Crystals that contain palladium, calculated volume per atom and density

The table holds volume per atom and density for 9 crystals that contain palladium. The values come from MACE-MPA-0 calculations run in MACE. No calculation lies behind the mean atomic mass. The formula fixes it.

```
crystal            mean atomic mass (u)  volume per atom (Å³)  density (g/cm³)
CaPdS2O (Cmcm)                     45.3                  17.7              4.2
Ni3Pd (Pmmm)                       70.6                  12.1              9.7
NiPdRu6Si4 (Pm)                    73.7                  13.0              9.4
Pd4Te3S5 (R3)                      80.7                  20.4              6.6
Co2AgPd (P-6m2)                    83.0                  14.1              9.8
SrPd2Ge2 (I4/mmm)                  89.1                  20.4              7.3
NbPd3 (I4/mmm)                    103.0                  15.7             10.9
Pd3Pt2 (C2/m)                     141.9                  15.5             15.2
PdBi2 (I4/mmm)                    174.8                  25.5             11.4
```

Where the mean atomic mass is higher, the density is mostly higher too. An exception: Pd4Te3S5, with mean atomic mass 80.7 u, has a density of 6.6 g/cm³, while Ni3Pd, with mean atomic mass 70.6 u, has 9.7 g/cm³. So Pd4Te3S5 has the higher mean atomic mass, but its density is lower. Pd4Te3S5 is less dense than Ni3Pd although its atoms are heavier. The reason is that they take up more room: 20.4 Å³ against 12.1 Å³ per atom. Of all entries, Pd3Pt2 has the highest density, at 15.2 g/cm³, and CaPdS2O the lowest, at 4.2 g/cm³.